# Poisson's ratio and mean nearest-neighbour distance of crystals of four elements from calculation

For 10 crystals of four elements, the following table gives the Poisson's ratio and mean nearest-neighbour distance. These values come from calculations with PBEsol, carried out in VASP. The mean atomic mass given in the table is not a result of the calculations but follows directly from the chemical formula. Calculations like these leave open whether every crystal listed here can be made. Some of them exist only on paper.

| crystal | structure | Poisson's ratio | mean nearest-neighbour distance (Å) | mean atomic mass (u) |
|---|---|---|---|---|
| K4NiPdAs4 | C2/m | 0.264 | 2.735 | 62.1 |
| ZnCdSn2Sb4 | I-4 | 0.303 | 2.703 | 112.8 |
| NbCoIrRu | Pmmm | 0.274 | 2.660 | 111.3 |
| CdCu2SiSe4 | I-42m | 0.339 | 2.375 | 72.9 |
| MgZr2N3Cl | P4/mmm | 0.303 | 2.213 | 40.6 |
| BaSrZr2O6 | Amm2 | 0.258 | 2.212 | 50.3 |
| TiTaWC3 | I4mm | 0.231 | 2.127 | 74.8 |
| ScAl2GaN4 | Pm | 0.304 | 1.919 | 28.1 |
| AlCu3Rh2O6 | C2/m | 0.364 | 1.874 | 43.3 |
| Mg2SiGeO6 | Cc | 0.243 | 1.752 | 24.5 |

The Poisson's ratio ranges from 0.231 for TiTaWC3 up to 0.364 for AlCu3Rh2O6, so these two crystals mark the lowest and the highest Poisson's ratio in the table. In this table, the Poisson's ratio and the mean atomic mass show no clear relation to each other. ZnCdSn2Sb4 and ScAl2GaN4 have nearly the same Poisson's ratio, 0.303 and 0.304, yet their mean atomic mass differs clearly, at 112.8 u and 28.1 u respectively.